Crystals with the zinc-blende structure compared by lattice parameter a, static permittivity and electronic permittivity

Below are 6 crystals with the zinc-blende structure with their lattice parameter a, static permittivity and electronic permittivity, all computed with AM05 using VASP.

```
crystal  a (Å)  static relative permittivity  electronic relative permittivity
MgS      5.667                           6.7                             4.040
BSb      5.232                          11.9                            11.198
BeS      4.849                           7.3                             5.348
BAs      4.775                           9.9                             9.798
SiC      4.356                          10.4                             7.048
BN       3.605                           6.9                             4.623
```

No pattern connecting lattice parameter a and static permittivity emerges from this table. No crystal in the table exceeds MgS in lattice parameter a (5.667 Å), and none falls below BN (3.605 Å).